## Mean nearest-neighbour distance and formation energy across crystals of space group Amm2

The table lists the mean nearest-neighbour distance and formation energy of 15 crystals of space group Amm2, calculated with PBEsol in the unnamed code.

```
crystal        mean nearest-neighbour distance (Å)  formation energy (eV/atom)
Ba2TiSnO6                                    2.118                     -2.7649
HfWO5                                        1.905                     -2.6367
HfTi2NbPb4O12                                2.034                     -2.3411
Li12Sc4SO11                                  1.947                     -2.1652
WMoO5                                        1.892                     -2.0628
KLaRu2O6                                     2.075                     -1.7345
Al4CoNiPt2                                   2.510                     -0.7785
Ti3PtSi4                                     2.561                     -0.6150
Th2Al5Pt                                     2.779                     -0.5760
TiAl6Ru3                                     2.562                     -0.5328
Ta2Si3Ge                                     2.685                     -0.4364
Al2Ga2As3N                                   2.214                     -0.2714
AgAu2Pd3                                     2.786                     -0.0465
GaCu2Ag4Sn                                   2.750                      0.0165
Fe3CoAuPd                                    2.534                      0.0611
```

A higher formation energy tends to go with a larger mean nearest-neighbour distance. Compare Fe3CoAuPd with Th2Al5Pt: Fe3CoAuPd has the higher formation energy (0.0611 eV/atom versus -0.5760 eV/atom) but the smaller mean nearest-neighbour distance (2.534 Å versus 2.779 Å). Averaged over the 6 crystals that contain oxygen, the formation energy is -2.2842 eV/atom. The remaining crystals average -0.3532 eV/atom.